Each of the 16 crystals that contain aluminium in the table has its band gap and formation energy listed, as calculated with r2SCAN+D3(BJ) in the unnamed code.

```
crystal        structure  band gap (eV)  formation energy (eV/atom)
Al2TeSe2            R-3m            0.0                      -0.734
Y3Ti3Al2C2          P4mm            0.0                      -0.425
V2Al              I4/mmm            0.0                      -0.220
Zr3TiAl3Ga            Pm            0.0                      -0.492
Zr3TiAl3Sn            Pm            0.0                      -0.465
Zn2Al7             P-31m            0.0                       0.027
AlB3As4             Imm2            0.2                       0.428
AlAgSeS              R3m            0.2                      -0.672
Al3GaIn4Se12          R3            0.6                      -0.720
AlBPN              P-6m2            1.0                      -0.555
Al2Ga2GeSb2Te         C2            1.0                      -0.221
Al2In2S5O             C2            1.3                      -1.206
AlGaIn2O6             R3            2.9                      -2.235
AlB3N4              Imm2            3.0                      -0.953
ZnAl3GaCdO8          R3m            3.6                      -2.594
AlHO2             Cmc2_1            6.3                      -2.523
```

Of all entries, AlB3As4 has the highest formation energy (0.428 eV/atom) and ZnAl3GaCdO8 the lowest formation energy (-2.594 eV/atom). There is a tendency for the band gap to be smaller in crystals whose formation energy is higher.

Compare Al2Ga2GeSb2Te with Al2TeSe2. With -0.221 eV/atom, Al2Ga2GeSb2Te has a higher formation energy than Al2TeSe2 (-0.734 eV/atom), and still its band gap of 1.0 eV is larger than that of Al2TeSe2, which is 0.0 eV. A mean formation energy of -2.139 eV/atom holds for the 4 crystals that contain oxygen, compared with -0.417 eV/atom for the others.